Calculated lattice parameter c, Fermi velocity and formation energy for crystals of the NiAs type

The table below lists lattice parameter c, Fermi velocity and formation energy for 9 crystals of the NiAs type, all calculated with PBE in VASP.

| crystal | c (Å) | mean Fermi velocity (×10⁵ m/s) | formation energy (eV/atom) |
|---|---|---|---|
| VC | 5.121 | 2.673 | -0.2601 |
| CuSe | 5.318 | 5.392 | -0.0608 |
| RhGe | 5.584 | 7.518 | -0.4630 |
| AgTe | 5.832 | 6.103 | 0.0000 |
| CrSe | 6.116 | 3.441 | -0.2941 |
| VP | 6.259 | 2.298 | -0.8343 |
| GeSb | 7.147 | 8.343 | 0.1711 |
| TiTe | 7.276 | 2.022 | -0.6075 |
| LaBi | 8.155 | 3.430 | -0.9367 |

On the whole, crystals with a higher Fermi velocity also have a higher formation energy, though not every pair follows this. Compare RhGe with VC: Fermi velocity is 7.518 ×10⁵ m/s and 2.673 ×10⁵ m/s, formation energy is -0.4630 eV/atom and -0.2601 eV/atom. So RhGe has the higher Fermi velocity but the lower formation energy.

With Fermi velocity values of 3.441 ×10⁵ m/s and 3.430 ×10⁵ m/s, CrSe and LaBi are almost level, yet their formation energies differ clearly (-0.2941 eV/atom against -0.9367 eV/atom). The Fermi velocity runs from 2.022 ×10⁵ m/s for TiTe up to 8.343 ×10⁵ m/s for GeSb.